For 7 crystals of space group Pmm2 that contain nitrogen, the band gap, maximum zone-centre phonon frequency without LO shift and mean nearest-neighbour distance were calculated with GFN1-xTB. The program used was tblite. The table below shows the results. The mean atomic mass follows from the chemical formula alone, so it is not a calculated result.

| crystal | band gap (eV) | max. phonon at Γ, no LO shift (cm⁻¹) | mean atomic mass (u) | mean nearest-neighbour distance (Å) |
|---|---|---|---|---|
| GaB3AsN3 | 0.00 | 1166 | 27.39 | 1.580 |
| AlB3PN3 | 0.68 | 1195 | 16.55 | 1.561 |
| AlB7P4N4 | 0.37 | 1215 | 17.66 | 1.609 |
| B4P3N | 1.87 | 870 | 18.77 | 1.795 |
| B3SbN4 | 0.00 | 1606 | 26.28 | 1.459 |
| B8AsPN6 | 0.00 | 1636 | 17.28 | 1.533 |
| GaB3PN3 | 0.77 | 1230 | 21.89 | 1.564 |

Among these crystals, the maximum zone-centre phonon frequency without LO shift ranges from 870 cm⁻¹ for B4P3N to 1636 cm⁻¹ for B8AsPN6. The table shows a tendency for the mean nearest-neighbour distance to decrease as the maximum zone-centre phonon frequency without LO shift increases. Some crystals do not fit this tendency. AlB7P4N4 and GaB3AsN3 do not follow this tendency. AlB7P4N4 has the higher maximum zone-centre phonon frequency without LO shift (1215 cm⁻¹ against 1166 cm⁻¹), but its mean nearest-neighbour distance is larger (1.609 Å against 1.580 Å).